We calculate the maximum atomic spin moments of 20 crystals that contain tin. We use PBEsol and run the calculations in GPAW 26.7.0. The table below shows the results. The column of mean atomic mass needs no calculation. The formula determines it.

```
crystal              mean atomic mass (u)  max. spin moment of an atom (μB)
Co7Ag2Sn3 (P3m1)                     82.0                             1.632
MnFeSn4 (I422)                       97.6                             2.088
CoCu2Sn (P4mm)                       76.2                             0.753
NiCu2SnS4 (I-4)                      54.1                             0.337
Cu2SiSnO6 (R3)                       37.0                             0.665
SrFeSnBiO6 (F-43m)                   56.7                             2.392
Co3Ag3Sn2 (Pm)                       92.2                             1.337
TiSnH6 (Fm-3m)                       21.6                             1.137
Cr4AlSnC2 (P-6m2)                    47.2                             0.487
Mn2SnS4 (Cmmm)                       51.0                             3.955
FeAg2SnS4 (I-42m)                    64.8                             3.018
CoCuAgSn (F-43m)                     87.3                             0.636
CoCu2SnS4 (I-42m)                    54.1                             1.795
Ru2SnPb3O9 (P4/mmm)                  72.4                             1.204
Co4GeSn (Pmc2_1)                     71.2                             0.828
Fe9AuSn2 (Cmmm)                      78.1                             2.366
Li2CoSnS4 (I-42m)                    40.0                             2.087
MnAlCuSn (P4mm)                      66.0                             2.441
CuSnF6 (R-3)                         37.0                             0.773
Fe9NiSn2 (Cmmm)                      66.6                             2.344
```

Compare the maximum atomic spin moment with the mean atomic mass. No clear trend links them in this set.